## Minimum direct gap, ionisation energy and electron affinity for films that contain silicon

Below you will find 13 films that contain silicon. Their minimum direct gap, ionisation energy and electron affinity were computed with PBEsol in the unnamed code.

| crystal | crystal structure | film | minimum direct gap (eV) | ionisation energy (eV) | electron affinity (eV) |
|---|---|---|---|---|---|
| CuSiAsS(11-20) | R3m | 9.4 Å | 0.51 | 5.11 | 4.904 |
| Si3Sn(100) | C2/m | 13.2 Å, H-capped | 0.83 | 4.64 | 3.848 |
| ZrSiO4(001) | I4_1/a | 5.2 Å | 4.18 | 7.40 | 3.238 |
| Si3Ge2SnC2(11-20) | P3m1 | 7.2 Å | 0.41 | 4.77 | 4.476 |
| SiGe2Pb(11-20) | P3m1 | 10.4 Å | 0.37 | 4.65 | 4.414 |
| Rb2SiI5Br(100) | I4mm | 3.9 Å | 1.05 | 5.54 | 4.490 |
| Si3SnH(100) | – | 13 Å, H-capped, H at the surface | 0.83 | 4.64 | 3.848 |
| ThSiO4(110) | I4_1/amd | 7.6 Å | 4.11 | 7.01 | 2.900 |
| Si5Ge3C2(010) | Cm | 3.5 Å | 0.79 | 4.98 | 4.388 |
| Cu2SiS3(100) | Cmc2_1 | 10.8 Å | 1.83 | 5.17 | 3.656 |
| Sc2Si2O7(110) | C2/m | 15.2 Å | 4.21 | 7.22 | 3.103 |
| SiGe2Sn(11-20) | P3m1 | 4.1 Å, H-capped | 2.79 | 5.41 | 2.922 |
| SiGe(10-10) | R-3m | 6.9 Å, H-capped | 1.39 | 4.80 | 3.433 |

Among these crystals, Sc2Si2O7(110) has the largest minimum direct gap (4.21 eV) and SiGe2Pb(11-20) the smallest (0.37 eV). Crystals with a larger electron affinity tend to have a smaller minimum direct gap, though not in every case. Not every pair follows this. For Rb2SiI5Br(100) the electron affinity is 4.490 eV and the minimum direct gap is 1.05 eV. For Si5Ge3C2(010) they are 4.388 eV and 0.79 eV. So the larger electron affinity here comes with the larger minimum direct gap. The mean minimum direct gap is 4.17 eV for the 3 crystals that contain oxygen and 1.08 eV for all others.